Results for the density of states near the Fermi level and Fermi velocity of crystals of two elements

We calculated the density of states near the Fermi level and Fermi velocity of 9 crystals of two elements with LAK, using VASP, and collected the results in the table below. Prior to these calculations, the structures were relaxed with PBE. Unlike the other columns, the mean atomic mass was derived from the formula rather than calculated.

| crystal | structure | DOS within 0.2 eV of the Fermi level (states/eV per atom) | mean atomic mass (u) | mean Fermi velocity (×10⁵ m/s) |
|---|---|---|---|---|
| InSb | Pmmn | 0.37 | 118.29 | 11.6 |
| ZnAu | NiAs type | 0.24 | 131.18 | 11.0 |
| AlCu | CsCl type | 0.31 | 45.26 | 8.6 |
| AlMo | R-3m | 0.55 | 61.47 | 6.3 |
| PtRu2 | CdI2 type | 0.99 | 132.41 | 5.5 |
| CdAs | zinc blende | 0.86 | 93.67 | 5.4 |
| Ni3Sn | Fm-3m | 0.71 | 73.70 | 4.7 |
| TiCu | Pmma | 0.61 | 55.71 | 3.4 |
| FeRu | R-3m | 1.08 | 78.46 | 3.3 |

The extremes of the Fermi velocity were 11.6 ×10⁵ m/s for InSb and 3.3 ×10⁵ m/s for FeRu. The Fermi velocity tended to fall as the density of states near the Fermi level rose. One deviation concerned PtRu2 and TiCu. Although PtRu2 had the higher density of states near the Fermi level, with 0.99 states/eV per atom against 0.61 states/eV per atom, its Fermi velocity (5.5 ×10⁵ m/s) was higher than that of TiCu (3.4 ×10⁵ m/s).